### Crystals of space group I-4m2 that contain arsenic: mean nearest-neighbour distance, minimum optical phonon frequency and maximum zone-centre phonon frequency without LO shift

Using SIESTA with PBEsol+D3, we calculated the mean nearest-neighbour distance, minimum optical phonon frequency and maximum zone-centre phonon frequency without LO shift of 6 crystals of space group I-4m2 that contain arsenic. Here are the numbers.

```
crystal    mean nearest-neighbour distance (Å)  min. optical phonon at Γ (cm⁻¹)  max. phonon at Γ, no LO shift (cm⁻¹)
GaIn2As3                                  2.56                            45.72                                245.77
Al2GaAs3                                  2.46                            76.89                                391.23
Ga3As2N                                   2.25                            59.49                                442.38
Ga3As2P                                   2.41                            69.61                                355.88
Ga3SbAs2                                  2.50                            55.37                                258.91
RbMg2AsSe                                 2.67                            43.23                                324.96
```

- There is a tendency for a larger mean nearest-neighbour distance to come with a lower maximum zone-centre phonon frequency without LO shift, with some exceptions.
- For Al2GaAs3 against Ga3As2P it works the other way: the larger mean nearest-neighbour distance belongs to Al2GaAs3 (2.46 Å against 2.41 Å), but the maximum zone-centre phonon frequency without LO shift of Al2GaAs3 is higher (391.23 cm⁻¹ against 355.88 cm⁻¹).
- Of all the crystals listed, RbMg2AsSe has the largest mean nearest-neighbour distance at 2.67 Å, while Ga3As2N has the smallest at 2.25 Å.